### Crystals of three elements: longitudinal speed of sound and maximum zone-centre phonon frequency without LO shift

So what we're looking at is longitudinal speed of sound and maximum zone-centre phonon frequency without LO shift for 15 crystals of three elements, all calculated with MACE-MPA-0 in MACE.

```
crystal             longitudinal speed of sound (km/s)  max. phonon at Γ, no LO shift (cm⁻¹)
CaNiO2 (R-3m)                                      7.5                                 516.7
HfTaO4 (R-3m)                                      6.0                                 528.8
Fe4CoNi3 (R3m)                                     5.2                                 253.4
MnCuAg2 (P4/mmm)                                   4.0                                 189.0
BaRu2Bi2 (I4/mmm)                                  3.2                                 150.8
TaNb3N4 (Cm)                                       7.6                                 547.9
LaNdO3 (P3m1)                                      4.9                                 433.4
Nb2WMo2 (Fmm2)                                     5.9                                 233.4
Hf2MnNi (P4/mmm)                                   4.2                                 200.6
Li8RhO6 (P6_3cm)                                   6.5                                 598.2
Ge4SnC (P2_1)                                      4.2                                 471.5
LiZnGa2 (P2/m)                                     3.4                                 343.5
TaNbCo4 (F-43m)                                    5.6                                 324.4
Ni2TeO6 (P4_2/mnm)                                 6.1                                 638.7
Sc2Ti2S7 (C2/m)                                    5.2                                 395.2
```

For longitudinal speed of sound, the two ends are TaNb3N4 at 7.6 km/s and BaRu2Bi2 at 3.2 km/s. So maximum zone-centre phonon frequency without LO shift and longitudinal speed of sound tend to rise together, and a higher maximum zone-centre phonon frequency without LO shift generally means a higher longitudinal speed of sound. Not every crystal fits, though. Ge4SnC has a maximum zone-centre phonon frequency without LO shift of 471.5 cm⁻¹ against 233.4 cm⁻¹ for Nb2WMo2, but its longitudinal speed of sound, at 4.2 km/s, is lower than the 5.9 km/s of Nb2WMo2. Likewise for LaNdO3 and TaNbCo4: LaNdO3 comes with the higher maximum zone-centre phonon frequency without LO shift (433.4 cm⁻¹ versus 324.4 cm⁻¹), and still the longitudinal speed of sound of LaNdO3 is lower than that of TaNbCo4, 4.9 km/s as opposed to 5.6 km/s. The 3 crystals that contain tantalum have a mean longitudinal speed of sound of 6.4 km/s, and the rest have one of 5.0 km/s.